**Films that contain barium and their computed electron affinity, minimum direct gap and mean nearest-neighbour distance**

The table lists electron affinity, minimum direct gap and mean nearest-neighbour distance for 10 films that contain barium. All values were calculated with PBE in CP2K.

| crystal | crystal structure | film | electron affinity (eV) | minimum direct gap (eV) | mean nearest-neighbour distance (Å) |
|---|---|---|---|---|---|
| BaSnS2(010) | – | 12 Å, Ba at the surface | 1.96 | 1.85 | 2.7332 |
| BaSrSn2S4(010) | – | 12 Å, Sr at the surface | 2.43 | 1.80 | 2.7206 |
| BaCaSn2S4(010) | – | 12 Å, Ca at the surface | 2.71 | 1.85 | 2.6990 |
| BaZn2As2(101) | – | 12 Å, As at the surface | 3.96 | 0.39 | 2.6942 |
| BaSn2PbS4(010) | – | 12 Å, Pb at the surface | 3.18 | 1.76 | 2.6886 |
| Ba3Zn6As4P2(101) | – | 12 Å, P at the surface | 3.84 | 0.43 | 2.6436 |
| BaHfS3(11-20) | P3m1 | 8.9 Å | 2.39 | 1.98 | 2.5629 |
| BaSrF4(11-20) | R-3m | 8.6 Å | 0.83 | 5.54 | 2.5197 |
| Ba2PbO4(001) | I4/mmm | 20.1 Å | 2.87 | 1.03 | 2.3473 |
| BaSiN2(001) | Cmce | 11.3 Å | 1.08 | 2.02 | 1.9829 |

Sorting by the electron affinity roughly sorts the crystals by the minimum direct gap in reverse. The tendency does not hold for BaCaSn2S4(010) and BaSrSn2S4(010). BaCaSn2S4(010) has a larger electron affinity (2.71 eV vs. 2.43 eV). Its minimum direct gap is nonetheless larger (1.85 eV vs. 1.80 eV).